The table lists the electronic permittivity, minimum direct gap and maximum zone-centre phonon frequency without LO shift of 9 crystals of three elements, calculated with PBE in VASP.

| crystal | structure | electronic relative permittivity | minimum direct gap (eV) | max. phonon at Γ, no LO shift (cm⁻¹) |
|---|---|---|---|---|
| Al5BN6 | R32 | 4.90 | 3.544 | 978.23 |
| RbAlO2 | Pna2_1 | 2.82 | 3.738 | 892.64 |
| YAlO3 | cubic perovskite | 4.66 | 3.445 | 758.87 |
| RbIO3 | R3m | 3.38 | 2.842 | 716.98 |
| LiAgF2 | I-42d | 2.79 | 1.354 | 471.38 |
| KYO2 | R-3m | 3.56 | 4.118 | 458.66 |
| KMgF3 | cubic perovskite | 2.05 | 7.292 | 429.26 |
| NaLiCl2 | R-3m | 2.69 | 5.449 | 304.30 |
| SrMg2As2 | P-3m1 | 8.85 | 1.470 | 262.30 |

The maximum zone-centre phonon frequency without LO shift ranges from 262.30 cm⁻¹ for SrMg2As2 to 978.23 cm⁻¹ for Al5BN6. No clear connection between the electronic permittivity and the maximum zone-centre phonon frequency without LO shift can be seen here. The electronic permittivity is almost equal for RbAlO2 and LiAgF2, at 2.82 and 2.79. Their maximum zone-centre phonon frequency without LO shift differs clearly: 892.64 cm⁻¹ against 471.38 cm⁻¹.